The density of states near the Fermi level and surface energy given here for 14 films with (100) faces are computed values. They come from PBE calculations carried out with Quantum ESPRESSO.

```
crystal,crystal structure,film,DOS within 0.2 eV of the Fermi level (states/eV per atom),surface energy (J/m²)
WMoSi4(100),C2/m,3.9 Å,1.13,2.34
NbW(100),Cmmm,8.1 Å,1.04,3.20
FePd3(100),Pmmn,6.7 Å,0.97,1.45
TaWSi2Ge2(100),C2/m,8.2 Å,0.68,1.67
ZrAl3(100),I4/mmm,7.9 Å,0.68,1.77
Ti2SiC(100),P2_1/m,14.0 Å,0.65,1.37
LaCu2Ge2(100),I4/mmm,6.4 Å,0.57,1.28
LaPd2As2(100),I4/mmm,4.3 Å,0.53,0.84
W3Si4Ge2(100),C2/m,16.0 Å,0.51,2.08
TaNbAsP(100),Imm2,10.2 Å,0.49,2.34
CoNi3Si4(100),P2_1/m,7.7 Å,0.48,1.85
W2MoSi6(100),C2/m,5.9 Å,0.47,2.38
Ti3NbN4(100),I4/mmm,10.7 Å,0.44,1.18
PdSi(100),Pnma,8.4 Å,0.37,1.48
```

The surface energy of NbW(100) is the highest in this set, at 3.20 J/m². At the other end, LaPd2As2(100) has a surface energy of 0.84 J/m². Density of states near the Fermi level and surface energy show no clear relation in this table. 5 crystals in the table contain tungsten. Their mean surface energy is 2.33 J/m². The remaining crystals average 1.51 J/m².